We have now completed PBE+D3(BJ) calculations in CP2K for 13 crystals that contain tin, and the table below gives the resulting maximum zone-centre phonon frequency without LO shift and volume per atom for each of them.

```
crystal     structure  max. phonon at Γ, no LO shift (cm⁻¹)  volume per atom (Å³)
MgZnSn2O6          R3                                599.04                  11.8
SnTeO4           Cmmm                                643.12                  13.9
SnO            P4/nmm                                461.81                  18.2
Sn2N         I4_1/amd                                372.28                  18.8
Al3Sn          I4/mmm                                252.51                  18.9
SnP         rock salt                                135.60                  21.4
SnS2         P4_2/nmc                                370.15                  25.3
SnSe2       CdI2 type                                237.01                  25.8
SnSb        rock salt                                 81.09                  28.9
Ag2SnPbSe4        I-4                                209.70                  30.6
CdSnBiP           R3m                                291.36                  31.2
Cs2SnI6         Fm-3m                                150.72                  44.5
RbKSn2I6       P4/mmm                                120.90                  47.8
```

- Among these crystals, SnTeO4 has the highest maximum zone-centre phonon frequency without LO shift, at 643.12 cm⁻¹, while SnSb has the lowest, at 81.09 cm⁻¹.
- There is a general tendency for the volume per atom to be smaller where the maximum zone-centre phonon frequency without LO shift is higher, even if not every crystal follows it.
- The comparison between CdSnBiP and SnP runs the other way. Although the maximum zone-centre phonon frequency without LO shift of CdSnBiP is higher, at 291.36 cm⁻¹ against 135.60 cm⁻¹, its volume per atom is larger, at 31.2 Å³ against 21.4 Å³.
- The mean maximum zone-centre phonon frequency without LO shift of the 3 crystals that contain oxygen is 567.99 cm⁻¹. The crystals that remain have a mean maximum zone-centre phonon frequency without LO shift of 222.13 cm⁻¹.

Calculations of this kind do not show whether all of these crystals can actually be made, and some of them exist only on paper.